### Results for crystals of space group Imm2 that contain nitrogen: minimum direct gaps

The table lists minimum direct gaps for 9 crystals of space group Imm2 that contain nitrogen, calculated with PBE in FLEUR MaX-R8.1. The crystal structures were relaxed with PBEsol beforehand. The column for mean atomic mass is computed from the formula alone.

```
crystal,minimum direct gap (eV),mean atomic mass (u)
ScAlGaN3,2.084,30.6
YScAlN3,1.109,33.8
AlGa2N3,2.485,34.7
ScAlInN3,2.095,38.1
AlGaInN3,1.211,42.3
YScInN3,1.534,48.5
Ga2InN3,0.747,49.4
AlIn2N3,0.599,49.8
TaNbN2,0.671,75.5
```

The largest minimum direct gap in the table belongs to AlGa2N3 (2.485 eV), the smallest to AlIn2N3 (0.599 eV). Crystals with a higher mean atomic mass tend to have a smaller minimum direct gap. The tendency does not hold for AlGa2N3 compared with ScAlGaN3. With mean atomic mass values of 34.7 u and 30.6 u, their minimum direct gaps are 2.485 eV and 2.084 eV, so the minimum direct gap of AlGa2N3 is larger. Similar mean atomic mass does not imply similar minimum direct gap: YScInN3 (48.5 u, 1.534 eV) and Ga2InN3 (49.4 u, 0.747 eV) are an example.